Results for crystals that contain tellurium: band gaps

For 10 crystals that contain tellurium, the band gaps were calculated with SCAN, using VASP, and are collected in the following table. Structural relaxation had been carried out beforehand with PBEsol. The column with the mean atomic mass is given by the formula alone and is not a calculated result.

```json
[
  {"crystal": "K4TeO5", "structure": "P-1", "band gap (eV)": 2.331, "mean atomic mass (u)": 36},
  {"crystal": "TeO2", "structure": "P4_32_12", "band gap (eV)": 3.148, "mean atomic mass (u)": 53},
  {"crystal": "Sc2GeTe4", "structure": "I-4m2", "band gap (eV)": 0.379, "mean atomic mass (u)": 96},
  {"crystal": "VAgTe2", "structure": "R-3m", "band gap (eV)": 0.000, "mean atomic mass (u)": 104},
  {"crystal": "CdTe", "structure": "P6_422", "band gap (eV)": 0.399, "mean atomic mass (u)": 120},
  {"crystal": "MgHg4Te2Se3", "structure": "R3m", "band gap (eV)": 0.000, "mean atomic mass (u)": 132},
  {"crystal": "SnPbTeSe", "structure": "P4/mmm", "band gap (eV)": 0.000, "mean atomic mass (u)": 133},
  {"crystal": "Hg2TeS", "structure": "Ima2", "band gap (eV)": 0.000, "mean atomic mass (u)": 140},
  {"crystal": "Pb3TeSe2", "structure": "P2/m", "band gap (eV)": 0.277, "mean atomic mass (u)": 151},
  {"crystal": "HgTe", "structure": "zinc blende", "band gap (eV)": 0.000, "mean atomic mass (u)": 164}
]
```

A tendency can be seen for the mean atomic mass to be lower where the band gap is larger. Against this tendency, Pb3TeSe2 has a larger band gap than VAgTe2 (0.277 eV against 0.000 eV) and still a higher mean atomic mass (151 u against 104 u).